Crystals of space group Ima2: shear modulus and formation energy

Calculated values of the shear modulus and formation energy follow for 8 crystals of space group Ima2. The method is PET-MAD-S 1.6, and the program is UPET. The mean atomic mass comes from the formula alone, not from the calculations.

```
crystal      shear modulus (GPa)  mean atomic mass (u)  formation energy (eV/atom)
B2PN                      154.59                    17                     -0.3405
W5Si2Ge                   126.82                   131                     -0.0424
GaBP2                      81.13                    36                     -0.2625
Al2AsP                     43.39                    40                     -0.6694
AlIn3SbAsP2                27.46                    79                     -0.3590
AlGa2InSb4                 24.72                    96                     -0.2279
GaInSb2                    23.69                   107                     -0.2163
CdCuGe                     20.84                    83                      0.1464
```

In most cases, a crystal whose mean atomic mass is higher also has a higher formation energy. Compare Al2AsP with B2PN: the mean atomic mass is 40 u and 17 u, so Al2AsP has the higher mean atomic mass. The formation energy of Al2AsP (-0.6694 eV/atom) is nevertheless lower than that of B2PN (-0.3405 eV/atom). Averaged over the 4 crystals that contain phosphorus, the formation energy is -0.4078 eV/atom. Averaged over the others, it is -0.0851 eV/atom. The highest formation energy belongs to CdCuGe (0.1464 eV/atom), the lowest formation energy to Al2AsP (-0.6694 eV/atom).